Computed elastic constant C12 and volume per atom of crystals of two elements

This entry collects the elastic constant C12 and volume per atom of 9 crystals of two elements. All values come from MACE-MPA-0 calculations run in MACE 0.3.16.

| crystal | structure | C12 (GPa) | volume per atom (Å³) |
|---|---|---|---|
| ThIr2 | cubic Laves | 191.4 | 19.093 |
| Ge5C7 | P3m1 | 147.4 | 11.643 |
| Ti3Pd | Cu3Au type | 128.8 | 16.341 |
| Nb15Al | Pm-3m | 128.2 | 18.079 |
| Th2Zn17 | R-3m | 62.2 | 16.572 |
| Si5Pb | P3m1 | 44.2 | 23.465 |
| Mg2Sn | antifluorite | 31.8 | 25.908 |
| CdTe | zinc blende | 28.6 | 36.819 |
| AsSe | rock salt | 21.0 | 21.977 |

At 191.4 GPa, the elastic constant C12 of ThIr2 is the highest listed, whereas that of AsSe, at 21.0 GPa, is the lowest. Sorting the table by volume per atom shows the elastic constant C12 changing in the opposite direction in most cases, if not in all. Among the crystals that break the pattern are ThIr2 and Ti3Pd, where a larger volume per atom for ThIr2 (19.093 Å³ against 16.341 Å³) goes with a higher elastic constant C12 (191.4 GPa against 128.8 GPa).